## Density and volume per atom for a set of crystals of space group P-4m2

This section reports the density and volume per atom of 11 crystals of space group P-4m2. The values were computed at the PBEsol level using VASP 6.6.1. The mean atomic mass is determined by the formula and does not depend on the calculations.

| crystal | mean atomic mass (u) | density (g/cm³) | volume per atom (Å³) |
|---|---|---|---|
| Si14GeC | 29.86 | 2.7 | 18.66 |
| InBN2 | 38.41 | 6.4 | 9.91 |
| CuAsS2 | 50.65 | 4.5 | 18.82 |
| Mg3Cu8Pd | 57.31 | 7.1 | 13.48 |
| In2PN | 68.66 | 5.7 | 20.02 |
| WSnS4 | 71.80 | 5.9 | 20.09 |
| CsYCdN2 | 72.45 | 5.0 | 23.96 |
| ZnHgO2 | 74.49 | 8.6 | 14.38 |
| Fe3Pt | 90.65 | 12.6 | 11.98 |
| Y2MnFePb2 | 117.17 | 8.6 | 22.52 |
| NbW7 | 172.47 | 17.7 | 16.16 |

The density ranges from 2.7 g/cm³ for Si14GeC to 17.7 g/cm³ for NbW7. Where the mean atomic mass is higher, the density is mostly higher too. CsYCdN2 and InBN2 run against this tendency. CsYCdN2 has the higher mean atomic mass (72.45 u against 38.41 u), yet its density is lower (5.0 g/cm³ against 6.4 g/cm³). The heavier atoms of CsYCdN2 would, taken alone, make it denser than InBN2. Its atoms, however, take up more room. The volume per atom is 23.96 Å³ for CsYCdN2 and 9.91 Å³ for InBN2. Since density is mean atomic mass over volume per atom, this difference decides the outcome. The tendency is broken once more by WSnS4 in comparison with Mg3Cu8Pd. Of the two, WSnS4 shows the higher mean atomic mass, 71.80 u as opposed to 57.31 u. Its density of 5.9 g/cm³ is lower than that of Mg3Cu8Pd, which is 7.1 g/cm³. Heavier atoms do not make WSnS4 denser than Mg3Cu8Pd. The atoms of WSnS4 occupy more room, 20.09 Å³ per atom compared with 13.48 Å³. Because density is mean atomic mass over volume per atom, the larger volume leads to the lower density.